The table below lists the minimum direct gap, mean nearest-neighbour distance and density of 12 crystals of three elements, which I calculated with r2SCAN in VASP 6.6.1. Unlike the other values, the mean atomic mass follows from the chemical formula and not from the calculations.

```
crystal          minimum direct gap (eV)  mean nearest-neighbour distance (Å)  mean atomic mass (u)  density (g/cm³)
ZrHf3O8 (C222)                      4.86                                2.053                  62.9             7.48
Na2TeO3 (Pma2)                      3.70                                2.014                  36.9             3.86
VBO4 (I-4)                          3.27                                1.503                  21.0             2.46
NaYbTe2 (R-3m)                      2.74                                3.090                 112.8             6.10
Mg3Cd2O5 (R-3m)                     2.38                                2.170                  37.8             5.80
In2HgS4 (I-4)                       1.55                                2.493                  79.8             5.06
ZrTeO (P4/nmm)                      1.20                                2.484                  78.3             6.29
Ga6InN7 (R3m)                       1.06                                1.955                  45.1             6.23
Cd5HgS6 (P3m1)                      1.05                                2.550                  79.6             5.16
KTcS4 (I4_1/a)                      0.82                                2.322                  44.1             2.54
Ga2SbP (Pmm2)                       0.54                                2.488                  73.0             5.00
Si3GeC2 (Cc)                        0.43                                1.979                  30.2             3.78
```

Broadly, I see mean nearest-neighbour distance and mean atomic mass rising and falling together here, in the sense that a larger mean nearest-neighbour distance tends to come with a higher mean atomic mass. Not every pair fits. For Na2TeO3 and Ga6InN7 the mean nearest-neighbour distance is 2.014 Å and 1.955 Å, the mean atomic mass 36.9 u and 45.1 u, so Na2TeO3 has the lower mean atomic mass in spite of its larger mean nearest-neighbour distance. KTcS4 and ZrHf3O8 break the tendency too. I get a larger mean nearest-neighbour distance for KTcS4 (2.322 Å, compared with 2.053 Å for ZrHf3O8), but the mean atomic mass of KTcS4 is lower, at 44.1 u compared with 62.9 u. Of the crystals in the table, NaYbTe2 has the largest mean nearest-neighbour distance (3.090 Å) and VBO4 the smallest (1.503 Å).